A table of elastic constant C11, elastic constant C12 and minimum optical phonon frequency for crystals that contain germanium

Below you will find 11 crystals that contain germanium, together with their elastic constant C11, elastic constant C12 and minimum optical phonon frequency. These numbers were calculated using UPET and PET-OMat-S.

\begin{tabular}{lrrrr}
\hline
crystal & structure & C11 (GPa) & C12 (GPa) & min. optical phonon at Γ (cm⁻¹) \\
\hline
CaSc2GeO6 & Fm-3m & 233.7 & 60.41 & -232 \\
KGeI3 & cubic perovskite & 41.9 & 11.01 & -101 \\
ZrCo6NiGe5 & P-6m2 & 274.8 & 114.51 & -77 \\
TlIr2Ge2 & P-3m1 & 138.2 & 116.90 & 18 \\
Ge3Pb & P-6m2 & 75.2 & 29.41 & 29 \\
Ge2SnPb2C & I-4m2 & 80.7 & 30.16 & 40 \\
Ru6GeAs & R-3m & 363.8 & 237.13 & 43 \\
Cu7SiGe & P3m1 & 211.5 & 106.68 & 44 \\
Ni2RuGe6 & P-3m1 & 143.1 & 102.05 & 54 \\
Ru4SiGe & P-6 & 290.4 & 208.06 & 57 \\
GeSe & R3m & 80.7 & 22.39 & 109 \\
\hline
\end{tabular}

The minimum optical phonon frequency ranges from -232 cm⁻¹ for CaSc2GeO6 up to 109 cm⁻¹ for GeSe. For these crystals, the minimum optical phonon frequency and the elastic constant C12 do not appear to be related in any clear way.

The phonon frequencies are given in the table, and negative entries deserve a closer look. Each one stands for an imaginary frequency, and the presence of such a frequency means the structure is not stable in this form.